The minimum direct gap and density of crystals that contain selenium from calculation

The calculations used AM05 as implemented in SIESTA. They were carried out for 15 crystals that contain selenium. The table gives the resulting minimum direct gap and density. Not every crystal listed has necessarily been made. Some exist only on paper. Calculations of this kind cannot decide the question.

| crystal | structure | minimum direct gap (eV) | density (g/cm³) |
|---|---|---|---|
| Na8SeS3 | Pm-3m | 2.4 | 2.043 |
| Mg2SeS | P-4m2 | 2.9 | 2.656 |
| Mg4Se3S | P3m1 | 2.8 | 2.923 |
| Mg6Se5S | P3m1 | 2.8 | 3.013 |
| KNaSeO4 | P-3m1 | 3.1 | 3.067 |
| CsNaSeO4 | P-3m1 | 3.1 | 3.821 |
| LiInTeSe | I2_12_12_1 | 1.5 | 4.556 |
| Mg3PbSe2S2 | Cmmm | 2.2 | 4.799 |
| Y2Se3 | R-3c | 2.2 | 4.865 |
| Cd5Te2SeS2 | I-4m2 | 0.6 | 5.405 |
| NbCu3Se4 | P-43m | 1.9 | 5.493 |
| Sc2GeTe3Se | Imm2 | 0.2 | 5.519 |
| Cd4Te3Se | R3m | 0.4 | 5.783 |
| Zn3Hg3TeSe2S3 | P31m | 0.5 | 6.598 |
| Au2Se | Pn-3m | 1.7 | 8.927 |

The 5 crystals that contain tellurium have a mean minimum direct gap of 0.6 eV. The others have a mean of 2.5 eV. The table shows a tendency. A larger minimum direct gap usually comes with a lower density. An exception appears with CsNaSeO4 and Na8SeS3. With 3.1 eV, CsNaSeO4 has the larger minimum direct gap, while Na8SeS3 has 2.4 eV. The density of CsNaSeO4, 3.821 g/cm³, is higher than the 2.043 g/cm³ of Na8SeS3. A further counterexample is Au2Se compared with Sc2GeTe3Se. The minimum direct gap of Au2Se is 1.7 eV. The minimum direct gap of Sc2GeTe3Se is 0.2 eV. Even so, the density of Au2Se is higher: 8.927 g/cm³ for Au2Se against 5.519 g/cm³ for Sc2GeTe3Se.